## Computed minimum direct gaps for crystals that contain boron

We calculated the minimum direct gaps of 10 crystals that contain boron with WC, using GPAW, and list them in the following table. Before the property calculations, each structure was relaxed with PBE. Mean atomic masses follow directly from the formulas and are not calculation results.

| crystal | structure | minimum direct gap (eV) | mean atomic mass (u) |
|---|---|---|---|
| Y2ScBN4 | Pmm2 | 0.27 | 36.20 |
| GaB4P5 | Cm | 0.55 | 26.78 |
| YInB2N4 | Cm | 0.65 | 35.17 |
| Al6GaBAs8 | P-42m | 1.02 | 52.61 |
| YGa2B3N6 | P3m1 | 1.12 | 28.74 |
| Al6GaBP8 | P-42m | 1.29 | 30.64 |
| AlGaBP3 | C222_1 | 1.34 | 33.41 |
| BP | zinc blende | 3.44 | 20.89 |
| Al3BN4 | Pm | 4.13 | 18.47 |
| RbBe2BO3F2 | R32 | 6.01 | 22.26 |

Y2ScBN4 sits at the bottom of the minimum direct gap range with 0.27 eV, and RbBe2BO3F2 at the top with 6.01 eV. Crystals with a larger minimum direct gap tend to have a lower mean atomic mass. The trend does not hold for AlGaBP3 and GaB4P5, among others: AlGaBP3 has the larger minimum direct gap of the two (1.34 eV against 0.55 eV) but a higher mean atomic mass (33.41 u against 26.78 u). For the 3 crystals that contain yttrium, the mean minimum direct gap comes to 0.68 eV. The other crystals average 2.54 eV.